Listed below are the density and volume per atom of 16 crystals of space group C2/m. All values were obtained from PBE calculations in VASP 6.6.1. The slight overestimate of volumes that is usual for PBE leads to densities slightly below measured ones.

| crystal | density (g/cm³) | volume per atom (Å³) |
|---|---|---|
| Ca6GaAu | 3.165 | 33.26 |
| Na2RuO3 | 4.670 | 11.56 |
| Mg3ZnCd2O6 | 5.718 | 11.11 |
| Si2C | 2.817 | 13.40 |
| Y2Sc4AlN7 | 4.725 | 12.12 |
| ZnCd5Te6 | 6.593 | 29.24 |
| Ti2NbAl9 | 3.743 | 15.95 |
| MgAl10In | 3.180 | 17.79 |
| Co3Bi2S2 | 8.480 | 18.43 |
| Ge4SeS3 | 4.666 | 20.72 |
| V4Cu2O11 | 4.321 | 11.46 |
| ZrTi | 5.660 | 20.40 |
| ScTaO4 | 5.724 | 14.02 |
| Zr5TiN6 | 6.916 | 11.76 |
| Ti5Nb2N7 | 6.234 | 9.95 |
| Rh2Ru3 | 12.191 | 13.87 |

The data give no indication of a systematic dependence of the volume per atom on the density. The mean atomic mass (in u) divided by the volume per atom (in Å³) gives the density, and the factor 1.6605 converts the result to g/cm³.

A similar density does not imply a similar volume per atom, as seen for Ca6GaAu (3.165 g/cm³, 33.26 Å³) and MgAl10In (3.180 g/cm³, 17.79 Å³). Rh2Ru3 has the highest density of all entries, 12.191 g/cm³, while Si2C has the lowest density, 2.817 g/cm³. Grouping the table by whether the crystals contain aluminium gives a mean density of 3.883 g/cm³ for those 3 crystals and 5.935 g/cm³ for the others.